# Density and volume per atom of selected crystals that contain gold

Below are 13 crystals that contain gold with their density and volume per atom. The values come from MACE-MPA-0 calculations in MACE. The mean atomic mass is fixed by the formula and is not an output of the calculations.

```
crystal	density (g/cm³)	volume per atom (Å³)	mean atomic mass (u)
In2CuAu6Pd (P3m1)	12.898	20.36	158
AuBi2 (fluorite)	11.603	29.34	205
Zn2NiAu (P4/mmm)	11.362	14.12	97
LiLaAu4Ge4 (P4mm)	9.525	21.34	122
Hf3Ti3Al2Au (Amm2)	9.154	18.74	103
Li2AuBi (F-43m)	8.881	19.62	105
In4AuPdSb4 (C222)	8.024	25.86	125
CsNaAu2 (P4/mmm)	7.149	31.93	137
Al12AgAu3 (Im-3m)	6.493	16.34	64
MnAl4Au (I422)	6.152	16.19	60
MgAu2GeS4 (I-42m)	5.696	22.56	77
K2AuBi (Cmcm)	5.467	36.76	121
Li2Mg4CoAu (R-3m)	4.502	16.92	46
```

Of all the entries, K2AuBi has the largest volume per atom, at 36.76 Å³. The smallest is that of Zn2NiAu, at 14.12 Å³. Where the mean atomic mass is higher, the volume per atom is mostly larger too. In2CuAu6Pd and K2AuBi go against this: In2CuAu6Pd has the higher mean atomic mass (158 u against 121 u), yet its volume per atom is smaller (20.36 Å³ against 36.76 Å³). LiLaAu4Ge4 and K2AuBi have nearly the same mean atomic mass (122 u and 121 u) but clearly different volumes per atom (21.34 Å³ and 36.76 Å³).

Calculations of this sort leave open whether all these crystals can be made. Some have so far existed only on paper.